# A table of density of states near the Fermi level, maximum shift of a host atom and outward shift of the neighbours for cobalt vacancies

We calculated the density of states near the Fermi level, maximum shift of a host atom and outward shift of the neighbours for 9 cobalt vacancies and collected the results in the table below. The method was PBEsol, and the program was GPAW.

| crystal | crystal structure | defect | DOS within 0.4 eV of the Fermi level (states/eV per atom) | max. shift of a host atom (Å) | mean outward shift of neighbours (Å) |
|---|---|---|---|---|---|
| Co | fcc | Co vacancy, cell of 26 atoms | 1.2 | 0.01 | 0.0 |
| CoAu3 | Cu3Au type | Co vacancy, cell of 31 atoms | 1.1 | 0.01 | 0.0 |
| V3Co | Pm-3n | Co vacancy, cell of 31 atoms | 1.1 | 0.01 | 0.0 |
| AlCo | CsCl type | Co vacancy, cell of 31 atoms | 0.5 | 0.06 | −0.1 |
| Al9Co7 | Pm-3m | Co vacancy (site 2 of 3), cell of 31 atoms | 0.5 | 0.08 | 0.0 |
| Al5Co2 | P6_3/mmc | Co vacancy (12-fold site), cell of 27 atoms | 0.3 | 0.09 | 0.0 |
| CoNiGe4 | R-3m | Co vacancy, cell of 23 atoms | 0.4 | 0.10 | 0.0 |
| Co3NiSi8 | Pmmm | Co vacancy (site 1 of 2), cell of 23 atoms | 0.3 | 0.11 | −0.1 |
| MnGaCo2 | Heusler | Co vacancy, cell of 31 atoms | 0.8 | 0.12 | −0.1 |

As a rule, a higher density of states near the Fermi level went along with a smaller maximum shift of a host atom in this table. The rule was a tendency, and it had exceptions. The trend breaks for the Co vacancy in MnGaCo2 and the Co vacancy in Al5Co2. Although the density of states near the Fermi level of the Co vacancy in MnGaCo2 is higher (0.8 states/eV per atom, compared with 0.3 states/eV per atom for the Co vacancy in Al5Co2), the maximum shift of a host atom of the Co vacancy in MnGaCo2 is larger (0.12 Å, compared with 0.09 Å). Among the crystals, 3 contain aluminium. Their mean density of states near the Fermi level was 0.4 states/eV per atom, while the others had a mean density of states near the Fermi level of 0.8 states/eV per atom.